**Calculated maximum atomic spin moments for crystals of four elements**

Using the unnamed code with r2SCAN, we computed the maximum atomic spin moments of 15 crystals of four elements. The results are listed in the table. The crystal structures used here had been relaxed beforehand with PBEsol. Unlike the other columns, the mean atomic mass did not come from the calculations, since it follows from the formula alone.

```
crystal     structure  max. spin moment of an atom (μB)  mean atomic mass (u)
LaSmPt2Rh2       Imm2                              5.55                 147.5
Mn2ZnHgSb4      P-3m1                              3.37                 107.9
LaCeCu2Sn2      P-3m1                              0.82                 107.3
Co2Ni2PdPt       P3m1                              2.09                  89.5
Nb2Fe8WMo        P3m1                              2.48                  76.0
CoNiCu4Ag2     P4/nmm                              1.88                  73.4
CsCuBrCl2        Cmcm                              0.56                  69.5
Fe3CoNiPd          Cm                              3.00                  65.3
AlFeBi2O6       Fm-3m                              3.83                  59.7
TiVSn2S8         C2/m                              1.09                  49.4
Sr2FeTeO6        I4/m                              3.67                  45.5
InNi2SbO6          R3                              1.60                  45.0
LiNbMnO4       P4_322                              4.07                  31.3
Li4NbCu3O8       C2/m                              0.87                  27.5
LiMg6CrO8      P4/mmm                              2.37                  20.8
```

The maximum atomic spin moment and the mean atomic mass did not appear to be related in any clear way. The 4 crystals that contain copper had a mean maximum atomic spin moment of 1.03 μB, while the mean for the remaining crystals was 3.01 μB.